# Table of computed density, lattice parameter a and Young's modulus for crystals of space group P-6m2 that contain phosphorus

This table collects the calculated density, lattice parameter a and Young's modulus of 10 crystals of space group P-6m2 that contain phosphorus. SevenNet serves for all calculations, which use SevenNet-l3i5.

| crystal | density (g/cm³) | a (Å) | Young's modulus (GPa) |
|---|---|---|---|
| Ta2AsP | 11.472 | 3.371 | 229.64 |
| TaWMoP3 | 10.137 | 3.281 | 256.04 |
| Fe2BiP | 9.088 | 3.348 | 81.03 |
| HfTiSbP | 8.083 | 3.740 | 121.38 |
| Fe2SbP | 7.457 | 3.627 | 91.36 |
| Ti2PBr | 5.154 | 3.376 | 172.46 |
| Zn3AsP | 4.868 | 4.042 | 59.85 |
| Sr2NiCuP2 | 4.847 | 4.030 | 89.18 |
| Zn2PCl | 3.832 | 4.251 | 36.66 |
| Ca3TiP2C | 2.635 | 3.737 | 45.50 |

The Young's modulus and the density follow a common trend: where the Young's modulus is higher, the density is usually higher too. The trend does not hold for Ti2PBr and Fe2BiP. Although the Young's modulus of Ti2PBr is higher (172.46 GPa against 81.03 GPa), its density is lower (5.154 g/cm³ against 9.088 g/cm³). Ta2AsP has the highest density in the table (11.472 g/cm³), and Ca3TiP2C has the lowest density (2.635 g/cm³).